The values below are calculated, not measured. They give the formation energy, shear modulus and maximum zone-centre phonon frequency without LO shift of 7 crystals that contain aluminium, from PBE runs in the unnamed plane-wave code. The mean atomic mass needs no calculation. The formula fixes it.

| crystal | structure | formation energy (eV/atom) | shear modulus (GPa) | mean atomic mass (u) | max. phonon at Γ, no LO shift (cm⁻¹) |
|---|---|---|---|---|---|
| Al2TeC | R3m | 0.026 | 38.5 | 48.4 | 673 |
| Al2Cu2Pt | C2/m | -0.501 | 41.5 | 75.2 | 304 |
| Al9Ru2 | P2_1/c | -0.372 | 47.9 | 40.5 | 428 |
| Sr4VAlO8 | C2/m | -2.811 | 71.8 | 39.7 | 691 |
| Y2Sc3AlN6 | C2/m | -1.579 | 120.6 | 35.3 | 614 |
| TaAlB4 | Pmmm | -0.305 | 137.5 | 41.9 | 955 |
| Al2O3 | R-3c | -2.982 | 145.7 | 20.4 | 718 |

As a rule, the maximum zone-centre phonon frequency without LO shift is higher where the shear modulus is higher. The rule does not always hold. Compare Al9Ru2 and Al2TeC: shear modulus 47.9 GPa and 38.5 GPa, maximum zone-centre phonon frequency without LO shift 428 cm⁻¹ and 673 cm⁻¹. Here the crystal with the higher shear modulus has the lower maximum zone-centre phonon frequency without LO shift, against the trend. The maximum zone-centre phonon frequency without LO shift is highest for TaAlB4 (955 cm⁻¹) and lowest for Al2Cu2Pt (304 cm⁻¹).